The 13 crystals that contain sulfur in the table were treated with PBE in GPAW 26.7.0, and their formation energy, net spin moment per atom, Fermi velocity and degree of spin polarisation near the Fermi level are given as calculated.

```
crystal     structure  formation energy (eV/atom)  net moment per atom (μB)  mean Fermi velocity (×10⁵ m/s)  degree of spin polarisation (%)
MnCoS2           R-3m                      -0.268                      1.43                            4.39                             11.9
MnCoS    half-Heusler                      -0.027                      1.33                            2.23                             97.8
LiMnS2           R-3m                      -0.854                      1.00                            3.38                             82.4
FeAgSO            R3m                      -0.342                      0.62                            2.56                             41.0
NaVS2             R3m                      -1.025                      0.50                            0.77                            100.0
NaVS2           P-3m1                      -1.034                      0.50                            0.78                            100.0
NaVS2            R-3m                      -1.040                      0.50                            0.76                            100.0
LiVS2           P-3m1                      -1.107                      0.50                            0.99                             97.5
VCuS2           P-3m1                      -0.557                      0.50                            1.24                             93.8
FeS       zinc blende                      -0.279                      0.27                            4.29                             28.9
AgRuSO            R3m                      -0.177                      0.26                            2.31                             74.2
KTiSO            Pmm2                      -1.660                      0.25                            1.79                             93.4
CaNiSO           Pmmm                      -1.194                      0.24                            3.60                             60.0
```

Among these crystals, the Fermi velocity is highest for MnCoS2 (4.39 ×10⁵ m/s) and lowest for NaVS2 (R-3m) (0.76 ×10⁵ m/s). The Fermi velocity broadly decreases as the degree of spin polarisation near the Fermi level increases across the table. Compared with VCuS2, MnCoS has a higher degree of spin polarisation near the Fermi level (97.8 % against 93.8 %) but a higher Fermi velocity (2.23 ×10⁵ m/s against 1.24 ×10⁵ m/s), contrary to the trend.